**Point defects in crystals that contain hydrogen compared by maximum shift of a host atom, defect formation energy and maximum gap near the Fermi level**

The table lists the maximum shift of a host atom, defect formation energy and maximum gap near the Fermi level of 6 point defects in crystals that contain hydrogen, calculated with PBE in the unnamed code.

```
crystal   crystal structure                              defect  max. shift of a host atom (Å)  defect formation energy (eV)  max. gap near the Fermi level (eV)
KNaH2S2                  Pm    K interstitial, cell of 37 atoms                            2.3                           0.7                               2.928
LiHO                      –  O vacancy, sheet, cell of 23 atoms                            1.1                           4.1                               3.337
CsNaH2O2                 Pm   Na interstitial, cell of 49 atoms                            1.0                           0.5                               2.286
CaH2                   Pnma    O interstitial, cell of 49 atoms                            0.9                          -3.6                               3.115
AgHF2                  R-3m        Ag vacancy, cell of 51 atoms                            0.4                           0.6                               1.956
InHO2                Pmn2_1         H vacancy, cell of 31 atoms                            0.1                           2.8                               0.972
```

In most cases, a crystal with a larger maximum shift of a host atom also shows a larger maximum gap near the Fermi level. Compare the K interstitial in KNaH2S2 with the O vacancy in LiHO: the maximum shift of a host atom is 2.3 Å for the K interstitial in KNaH2S2 and 1.1 Å for the O vacancy in LiHO, while the maximum gap near the Fermi level is 2.928 eV and 3.337 eV. So the crystal with the larger maximum shift of a host atom here has the smaller maximum gap near the Fermi level. The smallest maximum gap near the Fermi level belongs to the H vacancy in InHO2 (0.972 eV), the largest maximum gap near the Fermi level to the O vacancy in LiHO (3.337 eV).

All defects here carry no charge, and their energies assume that atoms are exchanged with the pure elements.